## Maximum gap near the Fermi level and distance to the site's neighbours in nitrogen-doped crystals

The table lists the calculated maximum gap near the Fermi level and distance to the site's neighbours of 15 nitrogen-doped crystals, obtained with PBE in VASP.

| crystal | crystal structure | defect | max. gap near the Fermi level (eV) | mean distance to neighbours (Å) |
|---|---|---|---|---|
| Sb4Te3S3 | – | N-doped, sheet, cell of 20 atoms | 0.45 | 2.77 |
| ZnO | wurtzite | N-doped, cell of 36 atoms | 0.54 | 1.96 |
| Si4PbC5 | R3m | N-doped, cell of 30 atoms | 0.60 | 1.72 |
| Zn3CdSe2S2 | P3m1 | N-doped, cell of 32 atoms | 0.88 | 2.00 |
| TeO3 | R-3c | N-doped, cell of 32 atoms | 0.90 | 2.05 |
| CdS | zinc blende | N-doped, cell of 32 atoms | 0.90 | 2.20 |
| Zn2SeS | P6_3mc | N-doped, cell of 32 atoms | 1.20 | 1.99 |
| TiSi4C5 | R3m | N-doped, cell of 40 atoms | 1.21 | 1.95 |
| Si5GeC6 | P3m1 | N-doped, cell of 48 atoms | 1.33 | 1.97 |
| SiC | P6_3mc | N-doped, −1% biaxial strain in the (0001) plane, cell of 32 atoms | 1.39 | 1.92 |
| Si6GeC5 | P31m | N-doped, cell of 36 atoms | 1.59 | 1.92 |
| Mg2SeS | F-43m | N-doped, cell of 32 atoms | 2.50 | 2.07 |
| YScTa2O8 | P2 | N-doped, cell of 24 atoms | 2.67 | 1.98 |
| Ca4Al6O13 | I-43m | N-doped, cell of 46 atoms | 2.70 | 2.44 |
| LiC | Immm | N-doped, −1.5% biaxial strain in the (100) plane, cell of 32 atoms | 2.97 | 1.21 |

Maximum gap near the Fermi level and distance to the site's neighbours are not clearly related in these crystals. Crystals that contain carbon, 6 in number, average a distance to the site's neighbours of 1.78 Å, the others 2.16 Å.